Here are calculated values for 9 crystals of space group P4/mmm, covering band gaps, obtained with PBE using GPAW 26.7.0. The crystal structures were relaxed beforehand with LDA. The mean atomic mass column comes straight from the chemical formula rather than from the calculations.

```
crystal    mean atomic mass (u)  band gap (eV)
BaHf2PbO6                 79.75          3.605
KLaSn2O6                  51.14          1.889
K2TaNbO6                  44.80          1.669
K2TaNbS6                  54.44          0.000
K2TaNbSe6                 82.59          0.000
NiCu9Pt2                  85.06          0.000
MoTeO6                    39.94          0.000
Ba2TiSnO6                 53.72          2.707
Sr2HfSnO6                 56.84          3.133
```

- In this table the mean atomic mass and the band gap show no clear relation to each other.
- K2TaNbS6 and Ba2TiSnO6 have nearly the same mean atomic mass (54.44 u and 53.72 u), yet their band gap differs clearly, at 0.000 eV and 2.707 eV.
- Taking only the 6 crystals that contain oxygen, the average band gap is 2.167 eV, compared with 0.000 eV for those that do not.